## Comparing Fermi velocity and density of states near the Fermi level across crystals of space group R-3m

For 14 crystals of space group R-3m, we compute the Fermi velocity and density of states near the Fermi level with PW91, using FLEUR MaX-R8.1, and collect the results in the table below. The crystal structures come from an earlier relaxation with PBE.

```
crystal	mean Fermi velocity (×10⁵ m/s)	DOS within 0.2 eV of the Fermi level (states/eV per atom)
In	14.526	0.4
AgAu	13.162	0.3
InAg2	11.025	0.3
GaInTe2	8.465	0.5
GaAuTe2	8.290	0.5
AlAuTe2	7.168	0.5
AlInTe2	6.869	0.2
Hg2SeS	5.427	0.5
HfNb	4.727	1.5
LiGaTe2	4.387	0.4
LiTiS2	3.144	0.6
Co3Cu	3.010	1.0
Co3Rh	2.925	1.2
Co3Ir	2.771	1.3
```

Crystals with a higher density of states near the Fermi level tend to have a lower Fermi velocity. The trend breaks for In and AlInTe2. Although the density of states near the Fermi level of In is higher (0.4 states/eV per atom, compared with 0.2 states/eV per atom for AlInTe2), the Fermi velocity of In is higher (14.526 ×10⁵ m/s, compared with 6.869 ×10⁵ m/s).

The same happens with GaInTe2 and LiGaTe2. GaInTe2 has the higher density of states near the Fermi level, at 0.5 states/eV per atom compared with 0.4 states/eV per atom for LiGaTe2, but its Fermi velocity is higher, at 8.465 ×10⁵ m/s against 4.387 ×10⁵ m/s. If we split the table, the 3 crystals that contain cobalt reach a mean density of states near the Fermi level of 1.2 states/eV per atom, and the rest reach 0.5 states/eV per atom.